Below are the density and mean nearest-neighbour distance of 11 crystals that contain nitrogen. All values were calculated with PBEsol in Quantum ESPRESSO 7.5. Calculations of this kind cannot tell whether every crystal in this list can actually be made. Some are known only on paper.

\begin{tabular}{lrr}
\hline
crystal & density (g/cm³) & mean nearest-neighbour distance (Å) \\
\hline
YAl3N4 (P3m1) & 3.9 & 1.93 \\
AlGaB2N4 (R3m) & 4.3 & 1.66 \\
AlCuBrN (I2\_12\_12\_1) & 4.7 & 2.02 \\
Al2InBN4 (Cm) & 4.7 & 1.76 \\
Y3Al2InN6 (P3m1) & 4.8 & 2.07 \\
Ga2AsN (Pmc2\_1) & 5.8 & 2.10 \\
In6As5N (P31m) & 5.8 & 2.43 \\
Zr4TiN5 (R-3m) & 7.1 & 2.23 \\
YGaIn2N4 (I4/mmm) & 7.5 & 2.16 \\
Hf4CN (Cmmm) & 13.2 & 2.23 \\
W4MoN5 (P-6m2) & 14.9 & 2.17 \\
\hline
\end{tabular}

- W4MoN5 has the highest density in the table, 14.9 g/cm³, and YAl3N4 has the lowest, 3.9 g/cm³.
- Crystals with a higher density mostly have a larger mean nearest-neighbour distance as well.
- W4MoN5 and In6As5N break the pattern. The density is 14.9 g/cm³ for W4MoN5 and 5.8 g/cm³ for In6As5N, yet the mean nearest-neighbour distance of W4MoN5, 2.17 Å, is smaller than the 2.43 Å of In6As5N.
- Taking the 5 crystals that contain aluminium separately, their mean density is 4.5 g/cm³, compared with 9.1 g/cm³ for the remaining crystals.